### Calculation results for crystals of space group Pm-3m, Poisson's ratio, elastic constant C11, elastic constant C44 and elastic constant C12

The table covers 12 crystals of space group Pm-3m. Its columns give the Poisson's ratio, elastic constant C11, elastic constant C44 and elastic constant C12. Every value comes from a calculation with PET-OMat-S in UPET 0.3.1.

| crystal | Poisson's ratio | C11 (GPa) | C44 (GPa) | C12 (GPa) |
|---|---|---|---|---|
| Sr3AsBr3 | 0.22 | 70.04 | 14 | 7.30 |
| La3InSi | 0.21 | 95.03 | 15 | 2.31 |
| MgSn3S4 | 0.29 | 135.99 | 17 | 22.32 |
| Mn3PdN | 0.38 | 211.13 | 41 | 131.08 |
| Al8Pt5Ru3 | 0.36 | 229.26 | 100 | 173.90 |
| Ti3CdN | 0.30 | 245.95 | 66 | 98.64 |
| Ti3CdC | 0.22 | 292.58 | 88 | 64.82 |
| BaB6 | 0.13 | 364.69 | 100 | 7.85 |
| ZnMo3N | 0.31 | 460.45 | 77 | 126.61 |
| Zr4CN3 | 0.24 | 487.42 | 128 | 110.67 |
| Ti4CN3 | 0.23 | 528.28 | 160 | 132.70 |
| Hf4CN3 | 0.24 | 530.57 | 132 | 113.85 |

Crystals with a higher Poisson's ratio mostly have a higher elastic constant C12 as well. Check Ti3CdN and Ti4CN3 for yourself. Ti3CdN has the higher Poisson's ratio (0.30, against 0.23 for Ti4CN3), yet its elastic constant C12 (98.64 GPa) is lower than that of Ti4CN3 (132.70 GPa). The Poisson's ratio is highest for Mn3PdN and lowest for BaB6. The values are 0.38 and 0.13.